Let's start with the table. It has 19 crystals that contain aluminium, and the effective hole mass, maximum zone-centre phonon frequency without LO shift and mean nearest-neighbour distance for each come from calculations with LDA in VASP 6.6.1.

```
crystal     structure  hole mass (mₑ)  max. phonon at Γ, no LO shift (cm⁻¹)  mean nearest-neighbour distance (Å)
Al6As5P          P3m1           0.261                                 441.1                                 2.42
Al3As2P          Imm2           0.272                                 422.5                                 2.39
Al2Ga2InP5       Imm2           0.256                                 460.5                                 2.37
Al3Ga2As5         R3m           0.164                                 382.4                                 2.44
Al4AsP3          Amm2           0.307                                 431.4                                 2.37
AlGeTe3         P-31m           0.274                                 290.6                                 2.59
AlGaO3            R3c           1.447                                 722.0                                 1.87
Al2In3AsP4        R3m           0.192                                 449.1                                 2.43
ScAlN2           R-3m           0.447                                 696.8                                 2.10
AlGa4P5           R3m           0.231                                 456.3                                 2.34
AlGa2As3         P3m1           0.148                                 369.7                                 2.43
YAlO3             R-3           1.597                                 686.9                                 1.95
Al5GaN6          P31m           0.703                                 738.4                                 1.88
TaAlPb2O6      P4/mmm           0.443                                 759.5                                 2.07
Sc3AlO6           R-3           2.458                                 729.7                                 1.97
Al2InBAs4          Pm           0.162                                 576.3                                 2.28
AlGaIn2O6       P-6m2           1.780                                 745.1                                 1.95
LaLuAl2O6         R32           0.925                                 781.6                                 1.96
AlGa3P4         P-43m           0.244                                 436.9                                 2.34
```

Now compare effective hole mass with mean nearest-neighbour distance: crystals with a larger effective hole mass mostly have a smaller mean nearest-neighbour distance. Not every crystal fits, though. AlGeTe3 has an effective hole mass of 0.274 mₑ against 0.162 mₑ for Al2InBAs4, but its mean nearest-neighbour distance, at 2.59 Å, is larger than the 2.28 Å of Al2InBAs4. The 6 crystals that contain oxygen have a mean effective hole mass of 1.442 mₑ, and the rest have one of 0.282 mₑ.